**Table of electronic permittivity, density, band gap and volume per atom for crystals of space group R-3m**

For 17 crystals of space group R-3m, the electronic permittivity, density, band gap and volume per atom were calculated with PBE, using VASP. The table collects the results.

| crystal | electronic relative permittivity | density (g/cm³) | band gap (eV) | volume per atom (Å³) |
|---|---|---|---|---|
| NaRhO2 | 6.77 | 5.88 | 1.2 | 11.15 |
| LiBiO2 | 6.23 | 7.46 | 1.2 | 13.80 |
| HfSi5N8 | 6.23 | 5.47 | 1.9 | 9.35 |
| Ca2PI | 5.92 | 3.28 | 1.7 | 30.09 |
| Sr2IN | 5.54 | 4.77 | 1.8 | 27.53 |
| CaMgS2 | 5.25 | 2.61 | 2.8 | 20.48 |
| MgSiN2 | 5.18 | 3.88 | 4.2 | 8.59 |
| RbLuS2 | 4.89 | 5.06 | 2.3 | 26.62 |
| LaAgO2 | 4.72 | 5.88 | 2.9 | 19.70 |
| Cs2Al2S3O | 3.71 | 3.13 | 2.3 | 28.65 |
| CaCN2 | 3.35 | 2.24 | 3.6 | 14.86 |
| MgCN2 | 3.32 | 2.39 | 3.7 | 11.15 |
| Li2BrCl | 3.20 | 2.83 | 5.0 | 18.96 |
| SrCN2 | 3.15 | 3.01 | 3.2 | 17.59 |
| CdPbF4 | 3.14 | 6.93 | 3.2 | 15.79 |
| Li4BrCl3 | 3.08 | 2.47 | 5.1 | 17.99 |
| CaCdF4 | 2.51 | 4.55 | 4.2 | 13.90 |

Of all entries, NaRhO2 shows the highest electronic permittivity and CaCdF4 the lowest electronic permittivity. As a rule, though not without exceptions, a higher electronic permittivity goes with a smaller band gap in this table.

The tendency does not hold for MgSiN2 and SrCN2. The electronic permittivity of MgSiN2 is higher (5.18 against 3.15), but its band gap is larger (4.2 eV against 3.2 eV). In the series MgCN2 3.32, CaCN2 3.35, SrCN2 3.15, only one element changes, moving down its group, yet the electronic permittivity goes up at some steps and down at others.